Calculations with SevenNet-0, carried out in SevenNet 0.13.0, yielded the surface energy and mean nearest-neighbour distance of the 9 films with (100) faces that contain nitrogen shown in the table.

```
crystal          crystal structure    film  surface energy (J/m²)  mean nearest-neighbour distance (Å)
In3AsPN(100)                  Imm2   6.0 Å                    0.5                                2.377
YInN2(100)                  P4/nmm   6.9 Å                    1.4                                2.249
ZrHfN(100)                    Cmmm  15.0 Å                    1.6                                2.219
ZrHf3N4(100)                  Imm2   7.9 Å                    2.1                                2.182
ZrHf3Ti2N6(100)               C2/m  14.1 Å                    2.4                                2.156
HfTiN(100)                    Cmmm  13.9 Å                    1.7                                2.137
Ti2N(100)                   rutile  12.4 Å                    2.5                                2.078
Sc4AlN5(100)                  C2/m   9.0 Å                    2.9                                2.066
P3N5(100)                     Imm2   3.9 Å                    1.6                                1.585
```

A general tendency is observed for the mean nearest-neighbour distance to fall as the surface energy rises. The tendency is not followed by ZrHf3Ti2N6(100) and P3N5(100). Although the surface energy of ZrHf3Ti2N6(100) is higher (2.4 J/m² against 1.6 J/m²), its mean nearest-neighbour distance is larger than that of P3N5(100) (2.156 Å against 1.585 Å). With 2.9 J/m², the surface energy of Sc4AlN5(100) is the highest in the table. That of In3AsPN(100), 0.5 J/m², is the lowest.